Calculated change in volume per atom and distance to the site's neighbours of point defects in crystals that contain tantalum

For 11 point defects in crystals that contain tantalum, the change in volume per atom and distance to the site's neighbours were calculated with PET-MAD-S 1.6 using UPET 0.3.1, and the results are collected in the following table.

```
crystal     crystal structure                                             defect  change in volume (%)  mean distance to neighbours (Å)
Ta5VC6                  P-3m1                                            6.67% W                  -0.4                             2.22
Ta4Zn5                 I4/mmm                                           6.67% Ag                   0.8                             2.89
Ta2NbC3                 P-3m1                         Ti-doped, cell of 24 atoms                  -1.0                             2.21
Ti3TaSi4                 Pmmm                         Sb-doped, cell of 32 atoms                   3.2                             2.96
Ta3Nb3V2N8               P3m1                                            4.17% B                   0.6                             2.25
TiTaAl6                  Cmmm                         Zr-doped, cell of 32 atoms                   1.4                             2.86
TiTaSi4                  F222                                           16.7% Zr                   1.4                             2.73
TaAu3Te2S2               Cmm2  12.5% Bi, −0.8% biaxial strain in the (010) plane                   0.0                             2.78
HfTaN2                   Amm2                                           8.33% Zr                   0.2                             2.25
Ta2W2CN3                 Cmm2                         Hf-doped, cell of 32 atoms                   0.9                             2.26
TaNbP2                   Pmm2                                            12.5% S                  -0.5                             2.53
```

Sb-doped Ti3TaSi4 has the largest change in volume per atom in the table, 3.2 %, and Ti-doped Ta2NbC3 the smallest change in volume per atom, -1.0 %. Where the distance to the site's neighbours is larger, the change in volume per atom is mostly larger too. Compared with Hf-doped Ta2W2CN3, TaAu3Te2S2 with 12.5% Bi has the larger distance to the site's neighbours (2.78 Å against 2.26 Å). Even so, its change in volume per atom is smaller: 0.0 % against 0.9 %.